# Calculated degree of spin polarisation near the Fermi level, net spin moment per atom, maximum zone-centre phonon frequency without LO shift and lattice parameter a of crystals with the rock-salt structure

The following table gives the degree of spin polarisation near the Fermi level, net spin moment per atom, maximum zone-centre phonon frequency without LO shift and lattice parameter a of 7 crystals with the rock-salt structure. Every value in it was calculated with r2SCAN in VASP.

| crystal | degree of spin polarisation (%) | net moment per atom (μB) | max. phonon at Γ, no LO shift (cm⁻¹) | a (Å) |
|---|---|---|---|---|
| ErSb | 94 | 1.409 | 141 | 6.2029 |
| ErS | 93 | 1.208 | 264 | 5.5218 |
| GdS | 23 | 3.512 | 272 | 5.5874 |
| CoO | 99 | 1.500 | 295 | 4.2093 |
| VO | 64 | 1.462 | 312 | 4.1705 |
| FeO | 100 | 2.000 | 326 | 4.2648 |
| CoH | 59 | 0.711 | 677 | 3.6856 |

As a rough rule, the higher the maximum zone-centre phonon frequency without LO shift, the smaller the lattice parameter a, with some exceptions. Compare GdS and ErS. The maximum zone-centre phonon frequency without LO shift is 272 cm⁻¹ for GdS and 264 cm⁻¹ for ErS, the lattice parameter a 5.5874 Å and 5.5218 Å. Here the crystal with the higher maximum zone-centre phonon frequency without LO shift has the larger lattice parameter a, contrary to the trend. Of the crystals in the table, CoH has the highest maximum zone-centre phonon frequency without LO shift (677 cm⁻¹) and ErSb the lowest (141 cm⁻¹).